We report maximum shift of a host atom and gap between filled and empty levels of 10 point defects in crystals that contain carbon, all computed with GFN1-xTB using tblite 0.8.0.

| crystal | crystal structure | defect | max. shift of a host atom (Å) | gap between filled and empty levels (eV) |
|---|---|---|---|---|
| Si4PbC5 | I-4 | Si interstitial, cell of 31 atoms | 1.1 | 0.42 |
| Si3SnC4 | Cm | Si vacancy (site 3 of 3), cell of 31 atoms | 0.8 | 0.02 |
| Si5SnC6 | P3m1 | C vacancy (site 5 of 6), cell of 47 atoms | 0.5 | 0.00 |
| Si7SnC8 | Pm | H interstitial, cell of 33 atoms | 0.5 | 0.00 |
| SiC | Cmc2_1 | Si interstitial, +2% biaxial strain in the (11-20) plane, cell of 33 atoms | 0.5 | 0.00 |
| GeC | wurtzite | Ge interstitial, cell of 49 atoms | 0.5 | 0.40 |
| Si4SnC5 | R3m | Si vacancy (site 1 of 4), cell of 39 atoms | 0.4 | 0.35 |
| GeC7 | P-43m | C-on-Ge antisite, cell of 64 atoms | 0.3 | 4.46 |
| TiSi4C5 | R3m | Si-on-Ti antisite, cell of 40 atoms | 0.1 | 0.69 |
| C | Fmmm | H interstitial, cell of 49 atoms | 0.1 | 0.00 |

A mean maximum shift of a host atom of 0.6 Å holds for the 7 crystals that contain silicon, compared with 0.3 Å for the others. Sorting by gap between filled and empty levels reveals no consistent pattern in the maximum shift of a host atom.